Computed values of lattice parameter a and elastic constant C11 for crystals with the half-Heusler structure that contain silicon

The following table contains calculated lattice parameter a and elastic constant C11 for 15 crystals with the half-Heusler structure that contain silicon. The calculations used PET-OMat-S as implemented in UPET 0.3.1.

```
crystal	a (Å)	C11 (GPa)
HfTiSi	6.2871	55.9
HfPtSi	6.0926	260.6
MnAuSi	6.0084	116.8
PtWSi	5.9390	153.3
PtMoSi	5.9317	154.0
TiPtSi	5.8956	230.7
VMoSi	5.8817	118.2
NbNiSi	5.6739	256.3
TaNiSi	5.6569	278.0
NiRuSi	5.5146	194.1
CoPdSi	5.5048	295.6
CoRuSi	5.4973	205.2
VNiSi	5.4697	237.8
PdSiC	5.4572	59.5
NiCuSi	5.4304	160.0
```

Among the crystals listed, the lattice parameter a gives no clear indication of the elastic constant C11. For VNiSi 237.8 GPa, NbNiSi 256.3 GPa, TaNiSi 278.0 GPa, which differ only in one element taken from successive periods of the same group, the elastic constant C11 increases steadily.